Calculated band gaps of crystals that contain boron

Below are 17 crystals that contain boron with their band gaps. The values come from calculations with HSE06@PBE, run in GPAW. The crystal structures were relaxed beforehand with a different method, PBE+D3(BJ). The column for mean atomic mass follows directly from each formula.

| crystal | mean atomic mass (u) | band gap (eV) |
|---|---|---|
| AlB2N3 (Amm2) | 15.10 | 3.92 |
| Al2GaB3P3N3 (P-62m) | 24.25 | 0.52 |
| BPO4 (I222) | 17.63 | 7.97 |
| In2B4P3N3 (Amm2) | 33.99 | 1.26 |
| GaB3AsN3 (Cm) | 27.39 | 1.24 |
| AlBN2 (R3) | 16.45 | 3.40 |
| InB5Sb3N3 (C2) | 48.01 | 0.84 |
| AlB5As3N3 (C2) | 28.98 | 1.62 |
| Al3B3P2N4 (Amm2) | 19.28 | 1.64 |
| Al3B3As4P2 (Amm2) | 39.58 | 0.72 |
| B4AsN3 (P-6m2) | 20.02 | 0.39 |
| B6PN5 (P-6m2) | 13.82 | 0.68 |
| B4PN3 (P-6m2) | 14.53 | 0.38 |
| AlB7As8 (P-6m2) | 43.88 | 0.91 |
| AlGa2B3N6 (Amm2) | 23.57 | 3.51 |
| B2PN (C2/m) | 16.65 | 0.84 |
| GaB5Sb3N3 (C2) | 44.26 | 0.90 |

In this table, the band gap does not follow the mean atomic mass in any clear way. The largest value of the band gap is 7.97 eV, for BPO4. The smallest is 0.38 eV, for B4PN3.